Here you find 15 crystals that contain bromine. For each of them, the mean nearest-neighbour distance, band gap and density of states near the Fermi level were calculated with PBEsol in Quantum ESPRESSO 7.5, and the table shows the results.

```
crystal,structure,mean nearest-neighbour distance (Å),band gap (eV),DOS within 0.2 eV of the Fermi level (states/eV per atom)
Ni2BrN,P-4m2,1.9908,0.00,0.707
Au5Br4F,I4/mmm,2.5136,0.00,0.349
K2TeBrF6,Fm-3m,2.4224,0.00,0.382
NiAgPBr,R3m,2.3595,0.00,0.623
Cs2SeBrF6,Fm-3m,2.3085,0.00,0.393
Ni2SbBr,P-6m2,2.5671,0.00,0.479
Cu2Br3,R-3c,2.5577,0.00,1.001
RbZrBr3,P6_3/mmc,2.9242,0.00,0.475
NbBrN,Pmn2_1,2.1303,0.00,0.443
Cs2AgAsBr6,P4/mmm,2.8639,0.00,0.134
CsTiBr3,P6_3/mmc,2.8432,0.00,0.579
NaTiBrN,R3m,2.3542,0.00,0.409
Ti2BrNF2,Pmmm,2.0926,0.00,0.386
CsZrBr3,P6_3/mmc,2.9381,0.00,0.506
Cs2SBrF6,Fm-3m,2.2221,0.00,0.398
```

If you sort the crystals by mean nearest-neighbour distance, the density of states near the Fermi level column shows no clear pattern.